**Crystals that contain scandium: mean nearest-neighbour distance, effective electron mass, formation energy and minimum direct gap from calculation**

Each of the 8 crystals that contain scandium in this table has its mean nearest-neighbour distance, effective electron mass, formation energy and minimum direct gap from an r2SCAN calculation run in VASP 6.6.1.

| crystal | structure | mean nearest-neighbour distance (Å) | electron mass (mₑ) | formation energy (eV/atom) | minimum direct gap (eV) |
|---|---|---|---|---|---|
| Sc2SnTe4 | I-4m2 | 2.9107 | 0.492 | -0.995 | 0.7 |
| YSc2InN4 | Cmmm | 2.3149 | 0.342 | -1.537 | 1.2 |
| Y2Sc5InN8 | C222 | 2.2636 | 0.305 | -1.827 | 0.9 |
| Sc3AlGaN5 | I4mm | 2.1273 | 0.281 | -1.551 | 0.7 |
| LaMgScO4 | I4mm | 1.9814 | 0.650 | -3.299 | 3.3 |
| Sc2Al3InCd3O12 | Cm | 1.9798 | 0.413 | -2.620 | 2.4 |
| ScTaGe2O6 | Amm2 | 1.9173 | 0.568 | -2.466 | 3.5 |
| ScAl5N6 | P-4m2 | 1.9161 | 0.567 | -1.651 | 3.2 |

As a rule, though not without exceptions, the effective electron mass is larger where the minimum direct gap is larger. The rule does not hold for every pair. YSc2InN4 has a larger minimum direct gap than Sc2SnTe4 (1.2 eV against 0.7 eV), yet a smaller effective electron mass (0.342 mₑ against 0.492 mₑ).